**A comparison of change in volume per atom and distance to the site's neighbours across point defects in crystals that contain oxygen**

Calculations with PET-OMat-S+D3(BJ) in UPET provide the change in volume per atom and distance to the site's neighbours of 10 point defects in crystals that contain oxygen, which are set out in the table below.

| crystal | crystal structure | defect | change in volume (%) | mean distance to neighbours (Å) |
|---|---|---|---|---|
| TiSiO4 | Pnc2 | V-doped, cell of 24 atoms | -0.242 | 1.95 |
| AlRhO3 | P6_3/mmc | 5.56% N | 0.099 | 1.99 |
| BaSrTi2O6 | P4mm | 4.17% N | 0.241 | 1.86 |
| Cu2O | Pn-3m | 12.5% Ge | 0.457 | 2.06 |
| MgZnO2 | Pmma | Mn-doped, cell of 32 atoms | 0.841 | 2.12 |
| LiCdPO4 | C2 | Tl-doped, +1.6% biaxial strain in the (110) plane, cell of 35 atoms | 1.550 | 2.42 |
| Zn5CdO6 | P3m1 | 4.17% P | 2.252 | 2.22 |
| InCuO2 | P6_3/mmc | Pb-doped, cell of 32 atoms | 2.516 | 2.35 |
| NaYCo4O8 | F-43m | Pt-doped, cell of 28 atoms | 2.865 | 2.05 |
| GeO2 | rutile | Cl-doped, cell of 24 atoms | 7.205 | 2.28 |

Of all the crystals listed, Cl-doped GeO2 shows the largest change in volume per atom (7.205 %), while the smallest change in volume per atom belongs to V-doped TiSiO4 (-0.242 %). In most cases, a crystal whose distance to the site's neighbours is larger than that of another also has the larger change in volume per atom of the two, though some pairs depart from this pattern. The comparison between Tl-doped LiCdPO4 and Pt-doped NaYCo4O8 does not fit this picture. The distance to the site's neighbours of Tl-doped LiCdPO4 is 2.42 Å, larger than the 2.05 Å of Pt-doped NaYCo4O8, but the change in volume per atom of Tl-doped LiCdPO4 is smaller, at 1.550 % compared with 2.865 %.